**The band gap and effective electron mass of crystals that contain oxygen, as calculated**

Below are the band gap and effective electron mass of 10 crystals that contain oxygen, all calculated with PBE in FLEUR. All structures had been relaxed beforehand with PBEsol.

```
crystal	band gap (eV)	electron mass (mₑ)
Sr2HfSnO6 (C2/m)	4.22	0.39
LaYSc2O6 (I-42m)	3.32	1.02
HfTiPb2O6 (Fm-3m)	2.44	0.79
AlInO3 (P6_3/mmc)	2.38	0.27
Li2WGeO6 (P4/m)	1.75	0.38
Mg3Cd2O5 (Immm)	1.47	0.26
ZnO (P4_2/mnm)	0.82	0.16
Mn3Hg2O8 (C2/m)	0.61	1.34
GaInCu2O4 (P2/m)	0.58	0.48
LiAu7O4 (C2/m)	0.47	1.83
```

The largest band gap belongs to Sr2HfSnO6 (4.22 eV), while LiAu7O4 has the smallest (0.47 eV). No clear link shows up between the effective electron mass and the band gap in this set.